# Computed Debye temperature and volume per atom for crystals that contain indium

For 12 crystals that contain indium, the table reports the Debye temperature and volume per atom as calculated with PET-OMat-S+D3(BJ) in UPET 0.3.1.

```
crystal             elastic Debye temperature (K)  volume per atom (Å³)
Sc7InN8 (P2/m)                             793.11                11.406
Sc2AlInN4 (R-3m)                           698.30                10.845
MgInSiN3 (Cc)                              610.37                12.075
MgZnIn2Si2N6 (P1)                          581.29                11.994
YSc2In3N6 (Cm)                             566.90                12.518
InHO2 (Pa-3)                               497.92                 9.629
Ga4InAsP4 (I-4)                            362.45                21.686
Al2In3SbP4 (Cm)                            305.97                24.728
Hf2InPt2Sb (I-42d)                         275.91                20.979
GaInAs2 (P3m1)                             262.88                25.777
AlIn3SbAsP2 (Pm)                           255.90                26.989
Ga2In2Sb3As (Cm)                           221.60                30.191
```

At 793.11 K, the Debye temperature of Sc7InN8 is the highest in the table. The lowest Debye temperature belongs to Ga2In2Sb3As, with 221.60 K. The table shows a tendency for the volume per atom to be smaller when the Debye temperature is higher. Compared with InHO2, MgInSiN3 has a higher Debye temperature (610.37 K against 497.92 K) and still a volume per atom that is larger (12.075 Å³ against 9.629 Å³).